## Crystals of three elements, computed Fermi velocity, volume per atom, density of states near the Fermi level and density

For 7 crystals of three elements, Fermi velocity, volume per atom, density of states near the Fermi level and density were computed. The method was SOGGA, and the program was VASP 6.6.1. The table shows the results.

| crystal | mean Fermi velocity (×10⁵ m/s) | volume per atom (Å³) | DOS within 0.2 eV of the Fermi level (states/eV per atom) | density (g/cm³) |
|---|---|---|---|---|
| Rh2WMo (P4/mmm) | 7.23 | 14.3 | 0.47 | 14.15 |
| AlGaNi2 (Heusler) | 7.15 | 11.7 | 0.42 | 7.61 |
| Ru2WMo (P4/mmm) | 5.28 | 14.4 | 1.00 | 13.94 |
| AlGaRu2 (Heusler) | 5.12 | 13.2 | 0.81 | 9.42 |
| ZnCuTe2 (P3m1) | 4.94 | 25.6 | 0.48 | 6.23 |
| AlGaCo2 (Heusler) | 2.84 | 11.3 | 0.58 | 7.91 |
| ZnCuO2 (P3m1) | 2.16 | 11.5 | 0.68 | 5.83 |

A higher Fermi velocity mostly goes with a higher density. AlGaNi2 does not follow this. Its Fermi velocity is higher than that of AlGaRu2, 7.15 ×10⁵ m/s against 5.12 ×10⁵ m/s. Yet its density is lower: 7.61 g/cm³ against 9.42 g/cm³. For Rh2WMo and AlGaNi2, the Fermi velocity is close: 7.23 ×10⁵ m/s and 7.15 ×10⁵ m/s. The density, however, is 14.15 g/cm³ for Rh2WMo and 7.61 g/cm³ for AlGaNi2. The density is highest for Rh2WMo (14.15 g/cm³) and lowest for ZnCuO2 (5.83 g/cm³).